The following table collects the density of states near the Fermi level, mean nearest-neighbour distance and band gap for 11 crystals of space group P6_3mc. Every entry comes from a calculation with r2SCAN+D3(BJ) in VASP 6.6.1.

```
crystal   DOS within 0.2 eV of the Fermi level (states/eV per atom)  mean nearest-neighbour distance (Å)  band gap (eV)
NaGaTeSe                                                        0.9                                 2.74           0.00
ReTeSe                                                          0.9                                 2.57           0.00
ReTeS                                                           0.8                                 2.49           0.00
PtTeSe                                                          0.5                                 2.63           0.00
SnTeS                                                           0.5                                 2.78           0.00
SnTeSe                                                          0.5                                 2.91           0.00
NbSi2Bi                                                         0.4                                 2.54           0.00
NiSe2                                                           0.4                                 2.37           0.00
SnTe2                                                           0.3                                 2.96           0.00
MoPI                                                            0.3                                 2.55           0.00
TiSe2                                                           0.3                                 2.55           0.00
```

The largest mean nearest-neighbour distance in the table belongs to SnTe2 (2.96 Å). The smallest belongs to NiSe2 (2.37 Å). If we sort the crystals by mean nearest-neighbour distance, the density of states near the Fermi level values come out in no recognisable order.